### Calculated outward shift of the neighbours and defect formation energy of point defects in crystals that contain cadmium

In the table below, 7 point defects in crystals that contain cadmium are listed together with their outward shift of the neighbours and defect formation energy, which were calculated with MACE-MPA-0 using MACE.

| crystal | crystal structure | defect | mean outward shift of neighbours (Å) | defect formation energy (eV) |
|---|---|---|---|---|
| CdSnAsP | R3m | Cd vacancy, cell of 27 atoms | -0.502 | 1.207 |
| Cd2Hg2Te3Se | R3m | Cd vacancy (next to 4 Te), cell of 31 atoms | -0.211 | 1.501 |
| MgCdSeS | Pmm2 | Mg vacancy (site 1 of 3), cell of 23 atoms | -0.070 | 4.104 |
| Be3CdHgSe5 | Imm2 | Se-on-Hg antisite, cell of 50 atoms | 0.082 | 1.268 |
| Mg6ZnCdO8 | P4/mmm | Cd-on-Mg antisite (site 1 of 3), cell of 32 atoms | 0.117 | 3.698 |
| Cd8SeS7 | Cmmm | S vacancy (site 2 of 3), cell of 31 atoms | 0.130 | 1.562 |
| Cd2SnO4 | Pbam | Sn vacancy, cell of 27 atoms | 0.276 | 10.353 |

Crystals with a larger outward shift of the neighbours mostly have a higher defect formation energy as well. An exception is found in the S vacancy in Cd8SeS7 and the Mg vacancy in MgCdSeS: the S vacancy in Cd8SeS7 has the larger outward shift of the neighbours of the two (0.130 Å against -0.070 Å), yet its defect formation energy is lower than that of the Mg vacancy in MgCdSeS (1.562 eV against 4.104 eV). The outward shift of the neighbours ranges from -0.502 Å for the Cd vacancy in CdSnAsP to 0.276 Å for the Sn vacancy in Cd2SnO4.